# Fermi velocity and density of states near the Fermi level of crystals that contain hafnium

Calculated values of the Fermi velocity and density of states near the Fermi level for 7 crystals that contain hafnium are collected in the table. The calculations used PW91 in SIESTA 5.4.2. Before these calculations, the structures had been relaxed with another method, PBE. One column is not a calculated result: the mean atomic mass, which is fixed by the formula.

```
crystal	structure	mean Fermi velocity (×10⁵ m/s)	DOS within 0.2 eV of the Fermi level (states/eV per atom)	mean atomic mass (u)
HfNbC2	P-6m2	3.0	0.7	73.9
HfCo	CsCl type	3.7	0.9	118.7
HfNb	Cmmm	4.1	1.6	135.7
HfNb	CsCl type	4.2	2.0	135.7
HfNb	R-3m	4.8	1.5	135.7
HfTaSiC	P4/mmm	5.8	0.4	99.9
ZrHfCN	R3m	8.4	0.2	73.9
```

In most cases, a crystal with a higher density of states near the Fermi level also has a higher mean atomic mass. Against this tendency, HfNbC2 has a higher density of states near the Fermi level than HfTaSiC (0.7 states/eV per atom against 0.4 states/eV per atom) and still a lower mean atomic mass (73.9 u against 99.9 u). Looking at the density of states near the Fermi level column, the highest value belongs to HfNb (CsCl type) (2.0 states/eV per atom) and the lowest to ZrHfCN (0.2 states/eV per atom). The 3 crystals that contain carbon have a mean density of states near the Fermi level of 0.4 states/eV per atom. For the others, the mean is 1.5 states/eV per atom.